**Crystals that contain zirconium: formation energy and volume per atom**

For 13 crystals that contain zirconium, the table gives the formation energy and volume per atom, as calculated with SevenNet-0 in SevenNet. The mean atomic mass is not a calculated result. It follows from the formula.

```
crystal     structure  mean atomic mass (u)  formation energy (eV/atom)  volume per atom (Å³)
Ca2ZrHfO6       Fm-3m                 44.59                      −3.188                  14.1
KScZr2O6         Pmm2                 36.25                      −3.017                  14.7
ZrSiO4           Pmma                 30.55                      −2.944                  23.7
ZrSiO4           P321                 30.55                      −2.928                  20.7
Zr2GeO6          Immm                 39.01                      −2.518                  10.8
ZrGeO4           Pmma                 37.98                      −2.423                  12.9
ZrHfCd2O6        I4/m                 59.05                      −2.388                  13.2
KSrZrBiO6       F-43m                 52.29                      −2.204                  14.9
Zr4HfN5          Immm                 61.34                      −1.725                  12.2
Zr2TiN3        I4/mmm                 45.39                      −1.704                  11.5
ZrHfCN            R3m                 73.93                      −1.408                  12.5
ZrVIrSi2        I-4m2                 78.11                      −0.780                  15.5
ZrZn3      Cu3Au type                 71.84                      −0.261                  16.8
```

- Of all entries, ZrZn3 has the highest formation energy and Ca2ZrHfO6 the lowest: −0.261 eV/atom and −3.188 eV/atom.
- Crystals with a higher formation energy mostly have a higher mean atomic mass as well.
- ZrSiO4 (P321) and Ca2ZrHfO6 go against this. ZrSiO4 (P321) has the higher formation energy (−2.928 eV/atom against −3.188 eV/atom), yet its mean atomic mass is lower: 30.55 u against 44.59 u.
- The tendency fails for Zr2TiN3 and ZrHfCd2O6 too: with −1.704 eV/atom against −2.388 eV/atom, Zr2TiN3 has the higher formation energy, but with 45.39 u against 59.05 u, its mean atomic mass is lower than that of ZrHfCd2O6.
- ZrGeO4 and ZrHfCd2O6: formation energy −2.423 eV/atom and −2.388 eV/atom, mean atomic mass 37.98 u and 59.05 u. Almost equal in the one, clearly apart in the other.
- For the 8 crystals that contain oxygen, the formation energy averages −2.701 eV/atom. For the remaining crystals it averages −1.176 eV/atom.